We start from a table of 10 crystals that contain indium. The columns give the band gaps, which were obtained from PBE calculations run in FLEUR. Before these calculations, the crystal structures had been relaxed with PBEsol. The mean atomic mass needs no calculation of the electronic structure. The formula is enough to give it.

<table>
<tr><th>crystal</th><th>mean atomic mass (u)</th><th>band gap (eV)</th></tr>
<tr><td>Sc5InN6 (P4/mmm)</td><td>35.3</td><td>0.15</td></tr>
<tr><td>Ga2InN3 (Immm)</td><td>49.4</td><td>0.58</td></tr>
<tr><td>AlIn3N4 (P3m1)</td><td>53.4</td><td>0.29</td></tr>
<tr><td>In2O3 (Pbcn)</td><td>55.5</td><td>0.99</td></tr>
<tr><td>K6InAuS4 (R-3)</td><td>56.2</td><td>0.80</td></tr>
<tr><td>InCu6AuS4 (R-3)</td><td>68.4</td><td>0.00</td></tr>
<tr><td>In4As3P (Pm)</td><td>89.4</td><td>0.00</td></tr>
<tr><td>In2Co (C2/c)</td><td>96.2</td><td>0.00</td></tr>
<tr><td>Y2In3Cd3 (P-6m2)</td><td>107.4</td><td>0.00</td></tr>
<tr><td>InAu (WC type)</td><td>155.9</td><td>0.00</td></tr>
</table>

Now compare mean atomic mass with band gap. On the whole, the crystals with a higher mean atomic mass are the ones whose band gap is smaller. A departure from this is found for In2O3 and Sc5InN6. Although the mean atomic mass of In2O3 is higher (55.5 u versus 35.3 u), its band gap is larger (0.99 eV versus 0.15 eV).

With PBE, calculated band gaps usually come out smaller than the measured ones.